For 8 films with (110) faces that contain arsenic, the surface energy, band gap and mean nearest-neighbour distance were calculated with r2SCAN, using VASP. The results are given in the table below.

```
crystal       crystal structure    film  surface energy (J/m²)  band gap (eV)  mean nearest-neighbour distance (Å)
Al2AsP(110)              Pmn2_1  13.6 Å                    0.8          1.945                               2.3588
CdSnAs2(110)              I-42d   4.3 Å                    0.5          1.304                               2.5594
MgSiAs2(110)              I-42d   8.4 Å                    0.7          1.107                               2.3800
BeSiAs2(110)              I-42d  15.1 Å                    1.0          0.643                               2.2670
TaAs(110)                I4_1md   4.9 Å                    1.6          0.000                               2.5849
LiRh2As(110)            Heusler  10.3 Å                    1.0          0.000                               2.5018
WAs(110)                 I4_1md   5.9 Å                    1.3          0.000                               2.5212
TaAsP(110)                 C2/m  12.3 Å                    1.5          0.000                               2.5362
```

The band gap broadly runs against the surface energy: where the surface energy is higher, the band gap is mostly smaller. An exception is found in Al2AsP(110) and CdSnAs2(110): although the surface energy of Al2AsP(110) is higher (0.8 J/m² against 0.5 J/m²), its band gap is larger than that of CdSnAs2(110) (1.945 eV against 1.304 eV). Of all crystals listed, TaAs(110) has the highest surface energy (1.6 J/m²), while CdSnAs2(110) has the lowest (0.5 J/m²).